Minimum optical phonon frequency and electronic permittivity for crystals of space group Fmm2

The table below lists 6 crystals of space group Fmm2 with their minimum optical phonon frequency and electronic permittivity. All values were calculated with PBEsol in VASP.

| crystal | min. optical phonon at Γ (cm⁻¹) | electronic relative permittivity |
|---|---|---|
| HfSi3O8 | −56.73 | 2.138 |
| Si3SnO8 | −127.32 | 2.140 |
| ZrSi3O8 | −63.48 | 2.177 |
| Na4Mg2SeS3 | 96.94 | 3.609 |
| MgZnO2 | 107.23 | 3.800 |
| Mg2Cd2Te3Se | 41.58 | 6.785 |

The minimum optical phonon frequency ranges from −127.32 cm⁻¹ for Si3SnO8 up to 107.23 cm⁻¹ for MgZnO2. Crystals with a higher electronic permittivity tend to have a higher minimum optical phonon frequency as well, though not in every case. Not every pair follows this. For Si3SnO8 the electronic permittivity is 2.140 and the minimum optical phonon frequency is −127.32 cm⁻¹. For HfSi3O8 they are 2.138 and −56.73 cm⁻¹. So the higher electronic permittivity here comes with the lower minimum optical phonon frequency. The 3 crystals that contain silicon have a mean minimum optical phonon frequency of −82.51 cm⁻¹. For the others the mean is 81.92 cm⁻¹. In the table below, a negative phonon frequency stands for an imaginary one. An imaginary frequency means the structure is not stable in this form.